Results for crystals that contain cobalt (formation energy and maximum atomic spin moment)

For this table I ran VASP with PBEsol on 10 crystals that contain cobalt and took their formation energy and maximum atomic spin moment from the output.

```
crystal      structure  formation energy (eV/atom)  max. spin moment of an atom (μB)
Al2CoCu           P4mm                      -0.225                             0.665
Fe5Co4Ni        P4/mmm                       0.002                             2.713
Fe2CoNiB4       Pmc2_1                      -0.437                             0.738
Co4N             Pm-3m                       0.009                             1.902
MnFe2Co2Ni7      P-4m2                      -0.056                             3.020
Nb2Co2CuAg        Pmna                       0.190                             0.534
Co7Ni2           P-31m                       0.007                             1.662
AlCo3Ni4          P2/m                      -0.142                             1.431
MnCo2Ni4Pt      I4/mmm                      -0.026                             3.207
CoPt         CsCl type                       0.117                             1.886
```

I looked for a trend between maximum atomic spin moment and formation energy, but the values look scattered. The 3 crystals that contain iron have a mean formation energy of -0.164 eV/atom. For the others it is -0.010 eV/atom.